Calculated values of ionisation energy, minimum direct gap and electron affinity for films with (11-20) faces that contain antimony

Listed below are 7 films with (11-20) faces that contain antimony. For each, the ionisation energy, minimum direct gap and electron affinity were obtained by calculation with HSE06+D3(BJ) in VASP. The geometries on which these values rest were obtained by relaxation with PBE.

| crystal | crystal structure | film | ionisation energy (eV) | minimum direct gap (eV) | electron affinity (eV) |
|---|---|---|---|---|---|
| GaInSb2(11-20) | P3m1 | 6.8 Å | 5.3 | 1.5 | 4.190 |
| In2SbAs(11-20) | R3m | 9.1 Å | 5.1 | 1.2 | 3.873 |
| AlGa2SbAs2(11-20) | P3m1 | 8.3 Å | 5.3 | 1.9 | 3.782 |
| AlGaBiSb(11-20) | R3m | 4.5 Å | 5.1 | 1.8 | 3.523 |
| Al3SbAsP(11-20) | P3m1 | 4.1 Å | 6.0 | 2.6 | 3.459 |
| Na6BiSb(11-20) | P-6m2 | 13.6 Å | 3.8 | 0.4 | 3.333 |
| GaAgSbCl(11-20) | R3m | 4.4 Å | 6.0 | 2.9 | 3.148 |

- With respect to the minimum direct gap, the extremes are GaAgSbCl(11-20) at 2.9 eV and Na6BiSb(11-20) at 0.4 eV.
- A larger minimum direct gap goes, as a rule, with a higher ionisation energy.
- The tendency does not hold for AlGaBiSb(11-20) and GaInSb2(11-20). With a minimum direct gap of 1.8 eV, AlGaBiSb(11-20) exceeds GaInSb2(11-20) (1.5 eV), but the ionisation energy of AlGaBiSb(11-20), 5.1 eV, is lower than that of GaInSb2(11-20), 5.3 eV.